Point defects in crystals that contain phosphorus: change in volume per atom and distance to the site's neighbours

Below are the change in volume per atom and distance to the site's neighbours of 8 point defects in crystals that contain phosphorus. All values were calculated with PBE using VASP 6.6.1.

| crystal | crystal structure | defect | change in volume (%) | mean distance to neighbours (Å) |
|---|---|---|---|---|
| NiPS | P2_13 | Se-doped, cell of 24 atoms | 1.29 | 2.38 |
| GaIn3P4 | R3m | Ge-doped, cell of 32 atoms | 0.77 | 2.50 |
| Al7As5P2 | R3m | 4.76% Ge | 0.54 | 2.52 |
| In3AsPN | P3m1 | 5.56% Sn | 0.69 | 2.56 |
| Al2Ga3As2P3 | Cm | Se-doped, cell of 30 atoms | 0.43 | 2.56 |
| Al2In3As4P | R3m | Se-doped, cell of 30 atoms | 1.05 | 2.63 |
| BaAl2P2 | P6_3/mmc | Se-doped, cell of 30 atoms | 0.45 | 2.64 |
| KMnP | P4/nmm | 25% Rb, −1.5% biaxial strain in the (001) plane | 2.17 | 3.39 |

Change in volume per atom shows no clear dependence on distance to the site's neighbours here. Distance to the site's neighbours ranges from 2.38 Å for Se-doped NiPS to 3.39 Å for KMnP with 25% Rb.